Computed values for point defects in crystals that contain sulfur: distance to the site's neighbours, substitution energy and change in volume per atom

Below are the distance to the site's neighbours, substitution energy and change in volume per atom of 11 point defects in crystals that contain sulfur. All values come from calculations with SevenNet-0 in SevenNet 0.13.0.

```json
[
  {"crystal": "Cu2GeS3", "crystal structure": "Imm2", "defect": "N-doped, cell of 30 atoms", "mean distance to neighbours (Å)": 1.91, "substitution energy (eV)": 1.60, "change in volume (%)": -3.343},
  {"crystal": "Cd3TeSeS", "crystal structure": "P3m1", "defect": "P-doped, cell of 24 atoms", "mean distance to neighbours (Å)": 2.50, "substitution energy (eV)": 1.03, "change in volume (%)": -1.991},
  {"crystal": "Zn3Hg2Se3S2", "crystal structure": "R3m", "defect": "Al-doped, cell of 30 atoms", "mean distance to neighbours (Å)": 2.33, "substitution energy (eV)": -2.03, "change in volume (%)": -1.278},
  {"crystal": "InCo3SnS2", "crystal structure": "R-3m", "defect": "Sb-doped, cell of 28 atoms", "mean distance to neighbours (Å)": 2.65, "substitution energy (eV)": 0.17, "change in volume (%)": -0.265},
  {"crystal": "MgZn2CdS4", "crystal structure": "R3m", "defect": "Al-doped, cell of 32 atoms", "mean distance to neighbours (Å)": 2.31, "substitution energy (eV)": -0.71, "change in volume (%)": -0.077},
  {"crystal": "CdSnS3", "crystal structure": "R-3", "defect": "In-doped, cell of 30 atoms", "mean distance to neighbours (Å)": 2.56, "substitution energy (eV)": -0.09, "change in volume (%)": 0.138},
  {"crystal": "FeCu2SnS4", "crystal structure": "Fmm2", "defect": "Sb-doped, cell of 32 atoms", "mean distance to neighbours (Å)": 2.59, "substitution energy (eV)": 0.68, "change in volume (%)": 0.306},
  {"crystal": "Zn6SeS5", "crystal structure": "P3m1", "defect": "Cl-doped, cell of 48 atoms", "mean distance to neighbours (Å)": 2.55, "substitution energy (eV)": 0.12, "change in volume (%)": 0.622},
  {"crystal": "Pb2SeS", "crystal structure": "R-3m", "defect": "Cl-doped, cell of 28 atoms", "mean distance to neighbours (Å)": 3.23, "substitution energy (eV)": -0.90, "change in volume (%)": 1.114},
  {"crystal": "CdPb2SeS2", "crystal structure": "P3m1", "defect": "Bi-doped, cell of 24 atoms", "mean distance to neighbours (Å)": 2.91, "substitution energy (eV)": 0.29, "change in volume (%)": 1.875},
  {"crystal": "Re3MoTe4S4", "crystal structure": "R3m", "defect": "Bi-doped, cell of 48 atoms", "mean distance to neighbours (Å)": 2.80, "substitution energy (eV)": 2.67, "change in volume (%)": 2.970}
]
```

Crystals with a larger change in volume per atom tend to have a larger distance to the site's neighbours as well, though not without exception. An exception can be seen in Cl-doped Zn6SeS5 and Sb-doped InCo3SnS2. With a change in volume per atom of 0.622 % against −0.265 %, Cl-doped Zn6SeS5 has the larger change in volume per atom, and still its distance to the site's neighbours is smaller: 2.55 Å against 2.65 Å for Sb-doped InCo3SnS2.

Another case is Al-doped MgZn2CdS4 against P-doped Cd3TeSeS. With −0.077 %, Al-doped MgZn2CdS4 has a larger change in volume per atom than P-doped Cd3TeSeS, which has −1.991 %. Even so, the distance to the site's neighbours of Al-doped MgZn2CdS4, 2.31 Å, is smaller than that of P-doped Cd3TeSeS, 2.50 Å. Of the crystals in the table, Bi-doped Re3MoTe4S4 has the largest change in volume per atom (2.970 %) and N-doped Cu2GeS3 has the smallest change in volume per atom (−3.343 %).

We consider neutral defects only, and the energies assume that atoms are exchanged with the pure elements.